Calculations with PBEsol in Quantum ESPRESSO 7.5 gave the Fermi velocity, density, density of states near the Fermi level and mean nearest-neighbour distance of 10 crystals of two elements, which are collected in the table.

```
crystal             mean Fermi velocity (×10⁵ m/s)  density (g/cm³)  DOS within 0.2 eV of the Fermi level (states/eV per atom)  mean nearest-neighbour distance (Å)
AgAu2 (Immm)                                  12.2           16.498                                                      0.261                                 2.85
CuO (rock salt)                                4.8            7.248                                                      0.710                                 2.09
MnZn3 (Cu3Au type)                             4.9            8.051                                                      0.538                                 2.64
MnPt (CsCl type)                               5.8           14.281                                                      0.600                                 2.66
CdTe (NiAs type)                               5.1            7.272                                                      0.215                                 3.02
CuAu2 (P-3m1)                                 11.5           16.530                                                      0.281                                 2.65
TaH2 (fluorite)                                5.5           13.400                                                      0.359                                 1.95
Hg2F (CdI2 type)                              10.3           12.760                                                      0.247                                 2.60
NbAg (Cmmm)                                    5.3            9.910                                                      0.945                                 2.74
IrSn2 (fluorite)                               7.7           11.194                                                      0.432                                 2.75
```

The data show that a higher Fermi velocity is usually found alongside a higher density. One departure from this concerns MnPt and Hg2F. Although the density of MnPt is higher, at 14.281 g/cm³ against 12.760 g/cm³, its Fermi velocity is lower, at 5.8 ×10⁵ m/s against 10.3 ×10⁵ m/s. The density ranges from 7.248 g/cm³ for CuO to 16.530 g/cm³ for CuAu2.